Comparing crystals that contain zirconium by Poisson's ratio and isotopically pure lattice thermal conductivity at 300 K

Here are 6 crystals that contain zirconium with their Poisson's ratio and isotopically pure lattice thermal conductivity at 300 K. Every value comes from a PET-OMAD-S calculation run in UPET.

| crystal | structure | Poisson's ratio | lattice thermal conductivity at 300 K, single isotopes (W/(m K)) |
|---|---|---|---|
| ZrGeC2 | P3m1 | 0.3517 | 45 |
| Sr6ZrO8 | Fm-3m | 0.2492 | 4 |
| ZrPtGe | half-Heusler | 0.3257 | 14 |
| ZrPdSi | half-Heusler | 0.3298 | 28 |
| ZrO2 | P2_1/c | 0.2755 | 9 |
| Ba2ZrTiO6 | Fm-3m | 0.2442 | 6 |

The isotopically pure lattice thermal conductivity at 300 K generally follows the Poisson's ratio. Crystals with a higher Poisson's ratio mostly show a higher isotopically pure lattice thermal conductivity at 300 K, even if not all of them do. Not every crystal fits. Sr6ZrO8 has a Poisson's ratio of 0.2492 and Ba2ZrTiO6 one of 0.2442, so the Poisson's ratio of Sr6ZrO8 is higher. Yet the isotopically pure lattice thermal conductivity at 300 K of Sr6ZrO8 is lower: 4 W/(m K) against 6 W/(m K). Among the 3 crystals that contain oxygen, the mean isotopically pure lattice thermal conductivity at 300 K is 6 W/(m K). The remaining crystals average 29 W/(m K). ZrGeC2 has the highest isotopically pure lattice thermal conductivity at 300 K in the table, at 45 W/(m K), and Sr6ZrO8 the lowest, at 4 W/(m K).